## Crystals of two elements: transverse speed of sound, estimated Vickers hardness and elastic constant C13

Below are the transverse speed of sound, estimated Vickers hardness and elastic constant C13 of 7 crystals of two elements. All values come from calculations with PET-MAD-S 1.6 in UPET.

\begin{tabular}{lrrrr}
\hline
crystal & structure & transverse speed of sound (km/s) & estimated Vickers hardness (GPa) & C13 (GPa) \\
\hline
InSb & wurtzite & 1.90 & 3.1 & 23.9 \\
Ge4Sn & I-4m2 & 2.42 & 4.7 & 38.8 \\
Si3N4 & P6\_3/m & 6.19 & 18.5 & 109.4 \\
Si3Ge & P-4m2 & 4.08 & 7.9 & 57.9 \\
Si5Sn & I-4m2 & 3.77 & 6.9 & 54.6 \\
Ge9Sn & R3m & 2.47 & 4.9 & 30.3 \\
SiGe3 & P-4m2 & 3.01 & 6.3 & 49.8 \\
\hline
\end{tabular}

Among these crystals, Si3N4 has the highest elastic constant C13, at 109.4 GPa, while InSb has the lowest, at 23.9 GPa. Crystals with a higher elastic constant C13 mostly have a higher estimated Vickers hardness as well. With an elastic constant C13 of 38.8 GPa, Ge4Sn exceeds Ge9Sn (30.3 GPa) in this respect, yet the estimated Vickers hardness of Ge4Sn, 4.7 GPa, is lower than that of Ge9Sn, 4.9 GPa. The 4 crystals that contain silicon have a mean elastic constant C13 of 67.9 GPa, the others one of 31.0 GPa.